This table covers 9 point defects in crystals that contain aluminium. For each, it gives the gap between filled and empty levels and outward shift of the neighbours. We calculated them with r2SCAN in the unnamed code.

| crystal | crystal structure | defect | gap between filled and empty levels (eV) | mean outward shift of neighbours (Å) |
|---|---|---|---|---|
| LaYAl2O6 | Imm2 | Y-on-La antisite, cell of 60 atoms | 4.7 | -0.04 |
| Al3In3Sb5As | Pmm2 | Sb-on-In antisite (site 3 of 3), cell of 24 atoms | 0.1 | 0.14 |
| Al2SbAs | R3m | As-on-Sb antisite, cell of 28 atoms | 1.1 | -0.14 |
| AlGa2In5Sb8 | Amm2 | In-on-Sb antisite (next to 2 Ga and 2 In), cell of 32 atoms | 0.0 | -0.03 |
| Al2In2AsP3 | Cm | P vacancy (next to 1 Al and 3 In), +0.5% biaxial strain in the (001) plane, cell of 47 atoms | 0.0 | -0.19 |
| GaAlP2 | R3m | Ga-on-Al antisite, cell of 28 atoms | 1.0 | -0.01 |
| Al2GaInN4 | P-42m | In vacancy, cell of 63 atoms | 0.7 | 0.04 |
| Al2Ga3InN6 | Cm | Ga vacancy (site 3 of 3), cell of 35 atoms | 0.1 | 0.24 |
| Al2Ga4As5N | Pm | As-on-Ga antisite (site 1 of 4), cell of 24 atoms | 0.0 | 0.09 |

Knowing the outward shift of the neighbours of a crystal here says little about its gap between filled and empty levels.